## Computed formation energy, lattice parameter a and band gap for crystals with the zinc-blende structure

We calculated the formation energy, lattice parameter a and band gap of 8 crystals with the zinc-blende structure. The method was LAK. The calculations ran in VASP 6.6.1. The mean atomic mass was not calculated. It is taken from the formula.

```
crystal  formation energy (eV/atom)  a (Å)  band gap (eV)  mean atomic mass (u)
GaP                          −0.582   5.52           2.29                 50.35
GeSn                          0.034   6.26           0.00                 95.67
PtSb                         −0.357   6.06           0.00                158.42
PdSb                         −0.088   6.12           0.00                114.09
GeTe                          0.237   6.82           0.00                100.11
InP                          −0.472   5.98           1.35                 72.90
TaC                          −0.251   4.85           0.00                 96.48
AlP                          −0.762   5.50           2.40                 28.98
```

The formation energy and the lattice parameter a tend to rise together. There may be exceptions. Compare TaC with GaP. TaC has a formation energy of −0.251 eV/atom, GaP one of −0.582 eV/atom. Still, TaC has a smaller lattice parameter a, with 4.85 Å against 5.52 Å. The lattice parameter a rises steadily in the series AlP 5.50 Å, GaP 5.52 Å, InP 5.98 Å. Here one element is replaced by heavier members of its group.